## Crystals of space group Cm that contain sulfur compared by formation energy, mean nearest-neighbour distance and band gap

The table lists formation energy, mean nearest-neighbour distance and band gap for 8 crystals of space group Cm that contain sulfur, calculated with PBEsol in VASP 6.6.1.

| crystal | formation energy (eV/atom) | mean nearest-neighbour distance (Å) | band gap (eV) |
|---|---|---|---|
| Sn2TeS | −0.358 | 2.9432 | 0.00 |
| MgPb4SeS4 | −0.692 | 2.7890 | 0.45 |
| Hg10TeSe8S | −0.184 | 2.6439 | 0.00 |
| KNa3Ag8S6 | −0.435 | 2.5923 | 0.00 |
| Hg5SeS4 | −0.178 | 2.5581 | 0.00 |
| Rb2KNaS6 | −0.787 | 2.5124 | 1.30 |
| RbKCu6S4 | −0.500 | 2.4135 | 0.46 |
| Ta2BiPS4O4 | −1.403 | 2.0520 | 2.09 |

Crystals with a larger band gap tend to have a lower formation energy. Not every pair fits. Although the band gap of RbKCu6S4 is larger than that of MgPb4SeS4 (0.46 eV, 0.45 eV), its formation energy, −0.500 eV/atom, is higher than the −0.692 eV/atom of MgPb4SeS4.